Below you'll find maximum shift of a host atom, defect formation energy and outward shift of the neighbours for 11 point defects in crystals that contain gallium. These are calculated values. I used UPET 0.3.1 with PET-OMat-S.

| crystal | crystal structure | defect | max. shift of a host atom (Å) | defect formation energy (eV) | mean outward shift of neighbours (Å) |
|---|---|---|---|---|---|
| GaHg2PtPb2 | R-3m | Pt-on-Ga antisite, cell of 24 atoms | 0.10 | −0.2 | −0.077 |
| GaMo2C | P6_3/mmc | Mo vacancy, cell of 31 atoms | 0.09 | 1.2 | −0.088 |
| Ga3Sb2As | I-4m2 | Sb-on-Ga antisite (next to 4 Sb), cell of 30 atoms | 0.23 | 1.6 | 0.228 |
| AlGa5Sb2As4 | Cm | Ga vacancy (site 4 of 5), cell of 23 atoms | 0.16 | 2.8 | −0.126 |
| AlGa3In2As6 | C2 | Al-on-In antisite (site 1 of 2), cell of 36 atoms | 0.15 | −0.5 | −0.134 |
| GaTe | – | Te-on-Ga antisite (site 2 of 3), sheet, cell of 36 atoms | 0.81 | 1.1 | 0.318 |
| AlGa3InP5 | R3m | In-on-P antisite (site 3 of 5), cell of 40 atoms | 0.27 | 3.4 | 0.246 |
| Ga2SeS2 | I4_1md | Ga vacancy, cell of 39 atoms | 1.06 | 3.1 | −0.300 |
| Ga5InN6 | P3m1 | N vacancy (site 5 of 6), cell of 47 atoms | 0.05 | 2.7 | 0.000 |
| MgGaN | P4/nmm | Ga-on-Mg antisite, cell of 24 atoms | 0.27 | 1.6 | −0.059 |
| LiGaPd2 | Heusler | Ga vacancy, cell of 31 atoms | 0.02 | 2.3 | −0.022 |

I looked for a relation between maximum shift of a host atom and defect formation energy. In this table there isn't a clear one.

For the defects: they are neutral, and atoms go to or come from the pure elements.